# Crystals of space group P4/mmm, with maximum zone-centre phonon frequency without LO shift, density and minimum optical phonon frequency

Listed: maximum zone-centre phonon frequency without LO shift, density and minimum optical phonon frequency of 10 crystals of space group P4/mmm, computed with SevenNet-l3i5 in SevenNet.

\begin{tabular}{lrrr}
\hline
crystal & max. phonon at Γ, no LO shift (cm⁻¹) & density (g/cm³) & min. optical phonon at Γ (cm⁻¹) \\
\hline
LaScIn6 & 129.6 & 7.159 & 47.03 \\
Cu7Ir & 241.0 & 10.735 & 94.97 \\
K2CdPbCl6 & 242.7 & 3.059 & -49.81 \\
YInP2 & 271.2 & 4.975 & 20.32 \\
Al2CoAg & 341.8 & 6.519 & 55.59 \\
YCd4SbO4 & 419.6 & 6.447 & 32.62 \\
Ca3CdO4 & 464.9 & 4.391 & 97.23 \\
CaW2PbS6 & 486.6 & 6.186 & -119.92 \\
ScAlBi2O6 & 777.9 & 7.978 & -218.71 \\
CsLaSb2O7 & 803.8 & 5.779 & 42.92 \\
\hline
\end{tabular}

Of all entries, Cu7Ir has the highest density (10.735 g/cm³) and K2CdPbCl6 the lowest (3.059 g/cm³). No clear relation between the maximum zone-centre phonon frequency without LO shift and the density is seen in this table. The maximum zone-centre phonon frequency without LO shift of Cu7Ir (241.0 cm⁻¹) is close to that of K2CdPbCl6 (242.7 cm⁻¹). Their density, however, is 10.735 g/cm³ and 3.059 g/cm³ respectively. In the phonon table, an imaginary frequency is listed as a negative value. Such a mode means that the structure is unstable as given.